Density and mean nearest-neighbour distance across a set of crystals that contain magnesium

This table collects calculated values for 17 crystals that contain magnesium. The properties shown are density and mean nearest-neighbour distance, and every value comes from r2SCAN calculations in the unnamed code.

| crystal | density (g/cm³) | mean nearest-neighbour distance (Å) |
|---|---|---|
| CaMgC4 (Cmmm) | 2.057 | 1.610 |
| La2Mg17 (R-3m) | 2.440 | 3.045 |
| LaMg7 (P4/mmm) | 2.561 | 3.149 |
| Na4Mg4Sb3P (Cm) | 2.668 | 2.804 |
| Mg2Sc6C (Fm-3m) | 2.781 | 2.478 |
| Mg8SiGe2Sn (I4/mmm) | 2.995 | 2.774 |
| NaMgAlSe3 (C2/c) | 3.517 | 2.465 |
| LaMg2 (I4_1/amd) | 3.665 | 3.285 |
| MgGaInS4 (R3m) | 3.701 | 2.437 |
| MgZn4S4O (Imm2) | 3.964 | 2.195 |
| MgWS4 (P2/c) | 4.540 | 2.324 |
| MgZn3Se4 (Cm) | 4.712 | 2.466 |
| MgZn7O8 (P3m1) | 5.361 | 1.970 |
| Mg2Hg2TeSe2S (Pm) | 5.597 | 2.584 |
| MgZn3Se4 (R-3m) | 5.793 | 2.669 |
| MgSn3 (Cu3Au type) | 6.201 | 3.302 |
| MgZrInNi2 (Cmmm) | 6.897 | 2.588 |

If we compare the density with the mean nearest-neighbour distance, no clear pattern appears. Knowing one of them here does not tell us much about the other. LaMg2 and MgGaInS4 have nearly the same density, 3.665 g/cm³ and 3.701 g/cm³, but their mean nearest-neighbour distance differs clearly: 3.285 Å against 2.437 Å.